Calculated maximum shift of a host atom and gap between filled and empty levels for point defects in crystals that contain caesium

For 12 point defects in crystals that contain caesium, PBE calculations in VASP yield the maximum shift of a host atom and gap between filled and empty levels shown in the table.

| crystal | crystal structure | defect | max. shift of a host atom (Å) | gap between filled and empty levels (eV) |
|---|---|---|---|---|
| Cs5AgSe3 | P-62m | Se vacancy, cell of 26 atoms | 2.388 | 1.25 |
| CsLiH4SO5 | Cm | H vacancy (site 2 of 3), cell of 23 atoms | 1.157 | 0.31 |
| CsAlO2 | Fd-3m | Al vacancy, cell of 31 atoms | 0.815 | 0.04 |
| CsRbICl | P4mm | Rb vacancy, cell of 31 atoms | 0.800 | 0.00 |
| CsAuBr3 | I4/mmm | Au vacancy (4-fold site), cell of 29 atoms | 0.586 | 0.04 |
| CsClO4 | F-43m | O vacancy, cell of 23 atoms | 0.552 | 4.91 |
| CsBe2BO3F2 | R32 | Be vacancy, cell of 35 atoms | 0.376 | 0.07 |
| CsP4F13 | I-4 | F vacancy (site 3 of 4), cell of 35 atoms | 0.356 | 0.00 |
| Cs2CdHgF6 | Fm-3m | F vacancy, cell of 29 atoms | 0.326 | 0.00 |
| Cs2InAgCl6 | Fm-3m | Ag-on-Cs antisite, cell of 30 atoms | 0.306 | 0.89 |
| Cs3As5O9 | P31m | O vacancy (2-fold site), cell of 33 atoms | 0.292 | 1.46 |
| CsLiBr2 | P4/nmm | Br vacancy (6-fold site), cell of 31 atoms | 0.024 | 0.18 |

The maximum shift of a host atom ranges from 0.024 Å for the Br vacancy in CsLiBr2 up to 2.388 Å for the Se vacancy in Cs5AgSe3. These results do not tie the maximum shift of a host atom to the gap between filled and empty levels in any consistent way.